Calculations with r2SCAN in Quantum ESPRESSO 7.5 supplied the maximum atomic spin moments shown here for 10 crystals that contain nitrogen. Structures used here were relaxed beforehand with PBEsol. The mean atomic mass needs no calculation beyond the formula itself.

| crystal | structure | max. spin moment of an atom (μB) | mean atomic mass (u) |
|---|---|---|---|
| TiVCrN3 | P-3m1 | 2.37 | 32.1 |
| Fe3N | P-6m2 | 2.84 | 45.4 |
| Mn6ZnAgCN | P4mm | 3.11 | 52.9 |
| TiVN2 | P-3m1 | 1.03 | 31.7 |
| MnSiN2 | P3m1 | 3.29 | 27.8 |
| TaNbCrN3 | P3m1 | 2.34 | 61.3 |
| TiVCN | P3m1 | 0.67 | 31.2 |
| TiNbCrN3 | P-3m1 | 2.37 | 39.1 |
| Mn6ZnAgN2 | P4/mmm | 3.15 | 53.1 |
| ScNi4N5 | P4/mmm | 0.28 | 35.0 |

Sorted by maximum atomic spin moment, the crystals fall in no recognizable order of mean atomic mass. For TiVCrN3 and TaNbCrN3, the maximum atomic spin moment hardly differs (2.37 μB against 2.34 μB), while the mean atomic mass does (32.1 u against 61.3 u).